Crystals of space group Pm-3 compared by Debye temperature, lattice parameter a, longitudinal speed of sound and elastic constant C44

The 7 crystals of space group Pm-3 in this table are compared by Debye temperature, lattice parameter a, longitudinal speed of sound and elastic constant C44. The calculations used PET-OMat-S and were run in UPET.

| crystal | elastic Debye temperature (K) | a (Å) | longitudinal speed of sound (km/s) | C44 (GPa) |
|---|---|---|---|---|
| Mn6FePd | 391 | 4.5305 | 5.0 | 41.81 |
| Cr6InSi | 495 | 4.6704 | 6.4 | 85.38 |
| Mn6FeNi | 492 | 4.4273 | 5.4 | 73.27 |
| V6CoRh | 503 | 4.7161 | 6.6 | 75.69 |
| Ti6AlNi | 404 | 5.0249 | 6.0 | 35.14 |
| Mn6FeCu | 475 | 4.4686 | 5.3 | 68.28 |
| Nb6CoRh | 414 | 5.1357 | 5.9 | 64.20 |

Of the crystals listed, V6CoRh has the highest longitudinal speed of sound, 6.6 km/s, and Mn6FePd has the lowest, 5.0 km/s. As a rule, a higher longitudinal speed of sound goes with a higher Debye temperature, though not in every case. Compare Ti6AlNi (longitudinal speed of sound 6.0 km/s, Debye temperature 404 K) with Mn6FeNi (longitudinal speed of sound 5.4 km/s, Debye temperature 492 K). The longitudinal speed of sound is higher for Ti6AlNi, but the Debye temperature is lower, contrary to the tendency. The 3 crystals that contain manganese have a mean longitudinal speed of sound of 5.2 km/s. For the others the mean is 6.2 km/s.